## Crystals of space group P3m1, calculated minimum direct gaps

Calculations with TPSS in Quantum ESPRESSO gave the minimum direct gaps shown here. The set covers 11 crystals of space group P3m1. Geometry relaxation was done separately, using PBE. Mean atomic mass comes from the formula, not from the calculations.

| crystal | mean atomic mass (u) | minimum direct gap (eV) |
|---|---|---|
| CdZnS2 | 60 | 1.5 |
| LaYO3 | 55 | 4.6 |
| LaScO3 | 46 | 3.9 |
| Ba2SrTi3O9 | 43 | 2.8 |
| LaAlO3 | 43 | 2.7 |
| MgZn2O3 | 34 | 1.3 |
| ZnSiN2 | 30 | 0.8 |
| Ti2Si3C5 | 24 | 1.2 |
| MgSiN2 | 20 | 1.7 |
| ScB5N6 | 15 | 1.9 |
| AlB5N6 | 14 | 4.6 |

Mean minimum direct gap: 3.7 eV for the 3 crystals that contain lanthanum, 2.0 eV for the others. Sorting by mean atomic mass does not sort the minimum direct gap in any clear way.